### Bulk modulus, estimated Vickers hardness, Debye temperature and formation energy for a set of crystals that contain gallium

The bulk modulus, estimated Vickers hardness, Debye temperature and formation energy in the following table are calculated values. They were obtained with PBEsol in VASP 6.6.1 for 6 crystals that contain gallium.

| crystal | bulk modulus (GPa) | estimated Vickers hardness (GPa) | elastic Debye temperature (K) | formation energy (eV/atom) |
|---|---|---|---|---|
| Ga3Sb2As (Imm2) | 55.9 | 5.07 | 273.6 | −0.1646 |
| AlGaSbAs (Pmm2) | 60.1 | 5.15 | 301.2 | −0.2102 |
| GaIn3P4 (Pmm2) | 70.3 | 5.46 | 320.5 | −0.2380 |
| Al4GaAs5 (I-4) | 70.4 | 6.03 | 368.2 | −0.4091 |
| AlGa2AsP2 (I-4m2) | 80.2 | 7.13 | 412.1 | −0.4224 |
| GaN (zinc blende) | 187.9 | 16.14 | 615.4 | −0.6212 |

The highest formation energy in the table belongs to Ga3Sb2As and the lowest formation energy to GaN. Sorting by Debye temperature gives the same sequence of crystals as sorting by formation energy, only reversed.